Net spin moment per atom, density of states near the Fermi level and degree of spin polarisation near the Fermi level of crystals of two elements

The table lists the net spin moment per atom, density of states near the Fermi level and degree of spin polarisation near the Fermi level of 8 crystals of two elements, as calculated with optB88-vdW in SIESTA. The calculations were based on structures previously relaxed with PBE. Unlike the other values, the mean atomic mass is obtained from the formula alone.

\begin{tabular}{lrrrr}
\hline
crystal & mean atomic mass (u) & net moment per atom (μB) & DOS within 0.2 eV of the Fermi level (states/eV per atom) & degree of spin polarisation (\%) \\
\hline
CoIr (Pm) & 125.58 & 0.79 & 1.380 & 10.9 \\
V2O3 (R-3c) & 29.98 & 0.63 & 0.974 & 35.0 \\
FeIr3 (Cu3Au type) & 158.13 & 0.76 & 1.244 & 32.1 \\
Li3Fe (Cu3Au type) & 19.17 & 0.60 & 1.354 & 72.3 \\
NiCu (P4/nmm) & 61.12 & 0.19 & 1.099 & 58.6 \\
NiAu (R-3m) & 127.83 & 0.20 & 1.254 & 66.0 \\
CoPd (R-3m) & 82.68 & 1.06 & 1.159 & 77.1 \\
NiPt (R-3m) & 126.89 & 0.50 & 1.524 & 66.6 \\
\hline
\end{tabular}

Among the crystals listed, the net spin moment per atom is largest for CoPd at 1.06 μB and smallest for NiCu at 0.19 μB. No clear relation between the net spin moment per atom and the degree of spin polarisation near the Fermi level is seen in this table. The 3 crystals that contain nickel have a mean net spin moment per atom of 0.30 μB, the others one of 0.77 μB.